# Computed lattice parameter a and minimum optical phonon frequency for a set of crystals of space group Imm2 that contain arsenic

The table lists the lattice parameter a and minimum optical phonon frequency of 15 crystals of space group Imm2 that contain arsenic, calculated with PBE in VASP.

```
crystal,a (Å),min. optical phonon at Γ (cm⁻¹)
Al2GaAsN2,3.2882,116.8
Nb2AsP,3.3848,154.8
Ga2BAs3,3.8138,76.2
Al3AsP2,3.9454,111.0
Al2GaAs3,4.0598,81.8
Al5SbAs3P,4.0926,60.2
Ga4InAs5,4.1270,49.9
GaIn4As3P2,4.2486,45.5
Ga4InSb2As3,4.2541,39.1
In3AsP2,4.2686,56.0
Al3Sb2As,4.2918,65.6
Al3Ga2Sb4As,4.3379,45.1
AlIn2SbAs2,4.3600,43.6
In3SbAsP,4.4314,42.6
AlIn2Sb2As,4.4715,38.5
```

A tendency was seen for the lattice parameter a to be smaller in crystals with a higher minimum optical phonon frequency. The trend was broken by Al3Sb2As and Ga4InAs5: although the minimum optical phonon frequency was higher for Al3Sb2As (65.6 cm⁻¹) than for Ga4InAs5 (49.9 cm⁻¹), the lattice parameter a of Al3Sb2As was larger, at 4.2918 Å against 4.1270 Å.